**Effective electron mass and minimum direct gap calculated for crystals that contain oxygen**

This table reports the effective electron mass and minimum direct gap of 9 crystals that contain oxygen, calculated with LDA using SIESTA. Before these calculations, the structures had been relaxed with PBE+D3(BJ). Unlike the other columns, the mean atomic mass comes from the formula alone, not from the calculations.

```
crystal     structure  electron mass (mₑ)  minimum direct gap (eV)  mean atomic mass (u)
Al2BiPO8         P222                 0.9                    1.612                    35
Al2AsPO8         P222                 0.7                    3.396                    24
Al2SbPO8         P222                 0.7                    2.836                    28
TaNbMo2O11        R3m                 0.6                    2.208                    43
ZnCdSn2O4        P4mm                 0.5                    1.341                    60
Nb2PbSb2O9     I4/mmm                 0.5                    2.025                    56
Nb2PbAs2O9     I4/mmm                 0.4                    1.154                    49
MgZnSn2O4        P4mm                 0.4                    1.507                    49
SnO            Cmc2_1                 0.3                    1.463                    67
```

Crystals with a larger minimum direct gap tend to have a lower mean atomic mass. Compared with Nb2PbAs2O9, SnO has a larger minimum direct gap (1.463 eV vs. 1.154 eV) and still a higher mean atomic mass (67 u vs. 49 u), contrary to the trend. On average, crystals that contain phosphorus (3 of them) show a minimum direct gap of 2.615 eV, and the others one of 1.616 eV.